# Defect formation energy and gap between filled and empty levels of point defects in crystals that contain oxygen from calculation

For 12 point defects in crystals that contain oxygen, the table reports defect formation energy and gap between filled and empty levels. All entries come from r2SCAN calculations run in GPAW.

```
crystal    crystal structure                                            defect  defect formation energy (eV)  gap between filled and empty levels (eV)
Ta2O5                   Cmmm                  K interstitial, cell of 29 atoms                        -1.250                                     0.000
TiSi2GeO8               Immm               Ti-on-Si antisite, cell of 36 atoms                        -1.111                                     2.070
K2MoO4                spinel                  O interstitial, cell of 29 atoms                         1.157                                     3.463
Bi2S2O                     –  S vacancy (1-fold site), sheet, cell of 19 atoms                         1.769                                     0.181
LuYTa2O8                  C2                 Lu interstitial, cell of 25 atoms                         3.686                                     0.000
Mg3ZnO4                Pm-3m                      Zn vacancy, cell of 31 atoms                         4.243                                     0.000
SiGeO4               P-42_1m                  O interstitial, cell of 25 atoms                         4.645                                     3.897
SiCO4                   P2_1         O vacancy (site 3 of 4), cell of 23 atoms                         5.103                                     6.080
BAsO4                    I-4                As-on-B antisite, cell of 30 atoms                         5.628                                     3.421
MgMnO3                   R-3                      Mg vacancy, cell of 39 atoms                         8.556                                     0.153
Mg2GeO4               spinel                      Mg vacancy, cell of 27 atoms                         9.418                                     0.000
SiO2                P4_2/mnm                      Si vacancy, cell of 23 atoms                        14.875                                     0.000
```

Crystals that contain silicon, 4 in all, reach a mean gap between filled and empty levels of 3.012 eV. The remaining ones come to 0.902 eV. Here, defect formation energy and gap between filled and empty levels show no consistent connection.

Neutral defects only, with energies for atoms exchanged with the pure elements.